## Sheets that contain selenium and their band gap and layer spacing

The table lists 12 sheets that contain selenium. For each, it gives the band gap and layer spacing. All values were calculated with rev-vdW-DF2 in VASP.

\begin{tabular}{lrrr}
\hline
crystal & form & band gap (eV) & layer spacing (Å) \\
\hline
Fe2TeSe & 2 layers & 0.00 & 6.201 \\
MnNiSe2 & 2 layers & 0.00 & 6.244 \\
HfTeSe & parallel, Se over Se & 0.00 & 6.484 \\
MoSe2 & parallel, Se over a hollow & 1.17 & 6.506 \\
Zn3SiSe & 2 layers & 0.00 & 6.929 \\
WTeSe & turned 180°, Te over Se & 0.83 & 7.436 \\
HgSnSe2 & 3 layers & 0.00 & 7.905 \\
CdSnSeS & 2 layers & 0.74 & 7.926 \\
TiMnSe3 & 3 layers & 0.00 & 9.266 \\
SnPbSe3 & 2 layers & 0.00 & 9.793 \\
SnPbTeSe2 & 2 layers & 0.00 & 9.958 \\
GeSb2Se4 & parallel, Se over Se & 0.00 & 14.107 \\
\hline
\end{tabular}

The top value of the layer spacing belongs to GeSb2Se4: 14.107 Å. The bottom value belongs to Fe2TeSe: 6.201 Å. Sort the crystals by layer spacing. The band gap then shows no clear order. HgSnSe2 and CdSnSeS have nearly the same layer spacing: 7.905 Å and 7.926 Å. Their band gap differs clearly: 0.00 eV and 0.74 eV.